**Point defects in crystals that contain oxygen: maximum atomic spin moment and gap between filled and empty levels**

For 12 point defects in crystals that contain oxygen, the maximum atomic spin moment and gap between filled and empty levels were calculated with PBEsol using SIESTA 5.4.2, and the results are collected in the table below. The crystal structures had been relaxed with r2SCAN before these calculations were carried out.

```
crystal    crystal structure                                      defect  max. spin moment of an atom (μB)  gap between filled and empty levels (eV)
Ta2O5                   Cmmm                                    12.5% Pd                              0.25                                     0.000
SiO2                  P3_221                   N-doped, cell of 27 atoms                              0.70                                     0.720
MgZn2O3                 P3m1                   N-doped, cell of 24 atoms                              0.61                                     0.000
KBi2SbO6                  R3                 K vacancy, cell of 39 atoms                              0.16                                     0.046
Ba2TaBiO6                R-3         Ta-on-Bi antisite, cell of 40 atoms                              0.95                                     0.000
LiTaO3                   R3c                  Pb-doped, cell of 40 atoms                              0.13                                     0.000
Lu2TaNbO8                 P2  Lu vacancy (site 2 of 2), cell of 23 atoms                              0.51                                     0.159
LiV2O5                  Pnma                  Ti-doped, cell of 32 atoms                              0.82                                     0.155
LuScAl2O6              P-3m1                  Cl-doped, cell of 30 atoms                              0.23                                     0.000
CaMo2PbO8                I-4                                    12.5% Cl                              0.71                                     0.243
LiNbO3                   R3c                  Ga-doped, cell of 40 atoms                              0.57                                     0.306
SrTa2O6               P4/mmm                Ta vacancy, cell of 35 atoms                              0.34                                     0.920
```

The gap between filled and empty levels and the maximum atomic spin moment do not appear to be related in any clear way for these crystals.